Calculations with PBE in VASP 6.6.1 give the work function and net spin moment per atom for each of the 8 films that contain nickel in the table.

```
crystal,crystal structure,film,work function (eV),net moment per atom (μB)
FeNiPt2(110),P4/mmm,3.8 Å,5.147,1.234
CoNi(111),–,"8 Å, Ni at the surface",4.877,1.184
Co2NiIr(110),Pmmm,6.3 Å,5.132,1.161
Ni5Pt(110),Pmmm,4.2 Å,5.136,0.659
Ni3Pt(001),C2/c,5.5 Å,5.070,0.648
FeNi3B2(110),Fmm2,5.4 Å,4.600,0.484
MgNiO2(001),–,"8 Å, Mg at the surface",3.370,0.479
NbNi2Mo(001),–,"11 Å, Nb at the surface",4.167,0.015
```

No crystal in the table has a net spin moment per atom above that of FeNiPt2(110), which is 1.234 μB, and none has one below that of NbNi2Mo(001), which is 0.015 μB. Crystals with a larger net spin moment per atom tend to have a larger work function as well, though not without exception. An exception can be seen in CoNi(111) and Ni5Pt(110). With a net spin moment per atom of 1.184 μB against 0.659 μB, CoNi(111) has the larger net spin moment per atom, and still its work function is smaller: 4.877 eV against 5.136 eV for Ni5Pt(110). FeNi3B2(110) and MgNiO2(001) almost share a net spin moment per atom (0.484 μB, 0.479 μB), while their work function values, 4.600 eV and 3.370 eV, lie clearly apart.